Table of change in volume per atom, substitution energy and distance to the site's neighbours: point defects in crystals that contain selenium

Here we compare 13 point defects in crystals that contain selenium by their change in volume per atom, substitution energy and distance to the site's neighbours. The values are not measured but calculated, with PET-OMat-S in UPET.

| crystal | crystal structure | defect | change in volume (%) | substitution energy (eV) | mean distance to neighbours (Å) |
|---|---|---|---|---|---|
| Hg3Te2Se | I-4m2 | I-doped, cell of 30 atoms | 2.776 | −0.38 | 3.23 |
| YSe | I4/mmm | P-doped, −2.4% biaxial strain in the (001) plane, cell of 32 atoms | −0.061 | −0.32 | 2.70 |
| MnCdSe2 | Cm | Cl-doped, cell of 32 atoms | 0.409 | −0.31 | 2.81 |
| Te5Se4 | P1 | Sb-doped, cell of 36 atoms | −1.214 | 0.23 | 2.94 |
| Cd2TeSe | P-4m2 | In-doped, cell of 32 atoms | 0.579 | 0.38 | 2.77 |
| PbSe2 | I4/mcm | Bi-doped, cell of 24 atoms | 1.829 | 1.00 | 2.72 |
| CdSe | wurtzite | Cr-doped, cell of 36 atoms | −0.995 | 1.28 | 2.53 |
| Cd5Te4Se | R3m | Bi-doped, cell of 40 atoms | 0.599 | 1.68 | 2.85 |
| ZnBeSe2 | I-42d | Au-doped, cell of 32 atoms | 0.838 | 1.86 | 2.58 |
| CuBSe2 | I-42d | I-doped, cell of 32 atoms | 2.316 | 2.00 | 2.46 |
| Bi2SeO2 | I4/mmm | Au-doped, cell of 25 atoms | 7.014 | 2.19 | 2.57 |
| Cd2SeS | R3m | Sb-doped, cell of 28 atoms | 1.795 | 2.20 | 2.76 |
| BeSe | zinc blende | Ge-doped, cell of 54 atoms | 0.415 | 4.54 | 2.30 |

On the whole, the substitution energy is lower where the distance to the site's neighbours is larger, though the tendency is not without exceptions. The tendency has exceptions. One is Bi-doped Cd5Te4Se, which has a larger distance to the site's neighbours than P-doped YSe (2.85 Å against 2.70 Å) but a substitution energy of 1.68 eV, higher than the −0.32 eV of P-doped YSe. The defects are neutral, and their energies refer to atoms exchanged with the pure elements.